This entry collects the net spin moments per atom of 6 crystals of three elements. The values are results of PBE calculations performed with SIESTA. The crystal structures had previously been relaxed with PBEsol, and these calculations were made on the relaxed structures. The values of mean atomic mass are taken from the formula of each crystal and were not calculated.

```
crystal	structure	mean atomic mass (u)	net moment per atom (μB)
Fe2CoNi	P4/mmm	57.33	1.980
LiTlCo2	P6_3/mmc	82.30	0.687
CoNi8Ru3	Pmmm	69.31	0.344
K3MoCl6	Fm-3m	42.59	0.300
TiVO4	Pmn2_1	27.13	0.166
CoMoB	P-62m	55.23	0.069
```

At the upper end of the range in net spin moment per atom stands Fe2CoNi, with 1.980 μB. At the lower end stands CoMoB, with 0.069 μB. A tendency is apparent: the mean atomic mass is mostly higher in those crystals where the net spin moment per atom is larger. Compare Fe2CoNi and LiTlCo2: the net spin moment per atom is larger for Fe2CoNi (1.980 μB against 0.687 μB), whereas the mean atomic mass of Fe2CoNi is lower (57.33 u against 82.30 u). This does not follow the tendency.